This table holds calculated longitudinal speed of sound, bulk modulus and Young's modulus for 18 crystals that contain germanium. The method was PET-OMat-S, and the program was UPET.

| crystal | structure | longitudinal speed of sound (km/s) | bulk modulus (GPa) | Young's modulus (GPa) |
|---|---|---|---|---|
| CoWGe | P-62m | 5.2 | 227.43 | 248.2 |
| Hf2PdPtSiGe | Pmm2 | 4.6 | 147.37 | 164.1 |
| CoMoGe | P-62m | 5.9 | 203.51 | 228.7 |
| Mo3Si5Ge | Cm | 7.7 | 193.63 | 366.6 |
| SiGe3Sn3C | R3m | 4.4 | 59.71 | 81.5 |
| SiGe3Sn2 | Cm | 4.4 | 51.08 | 83.7 |
| SiGe2Sn3C2 | Cmm2 | 4.1 | 71.49 | 46.3 |
| Si2GeC2 | Cm | 8.8 | 155.59 | 285.8 |
| SiGe | zinc blende | 6.1 | 72.38 | 128.3 |
| SiGe5SnC5 | Pm | 6.2 | 117.76 | 178.9 |
| Pd3Pt3Si2Ge | Pm | 4.4 | 181.54 | 139.7 |
| Ge5SnTe4Se2 | Cm | 3.1 | 30.07 | 44.4 |
| Si3GeSnC | Cm | 5.7 | 82.58 | 99.1 |
| VW2Si3Ge3 | I4mm | 6.2 | 175.38 | 320.0 |
| Si9GeSn2 | Cm | 6.3 | 71.75 | 114.3 |
| Si8GeSn2C | Cm | 5.9 | 67.50 | 98.9 |
| ZnGeSbP | I2_12_12_1 | 4.4 | 54.82 | 76.0 |
| GeSnAsP | Cm | 4.0 | 51.93 | 71.1 |

Young's modulus ranges from 44.4 GPa for Ge5SnTe4Se2 to 366.6 GPa for Mo3Si5Ge. Crystals with a higher bulk modulus mostly have a higher Young's modulus as well. The tendency fails for SiGe2Sn3C2 and SiGe3Sn2: bulk modulus 71.49 GPa against 51.08 GPa, Young's modulus 46.3 GPa against 83.7 GPa. The crystal with the higher bulk modulus, SiGe2Sn3C2, has the lower Young's modulus. The 9 crystals that contain tin have a mean Young's modulus of 90.9 GPa, the others one of 217.5 GPa.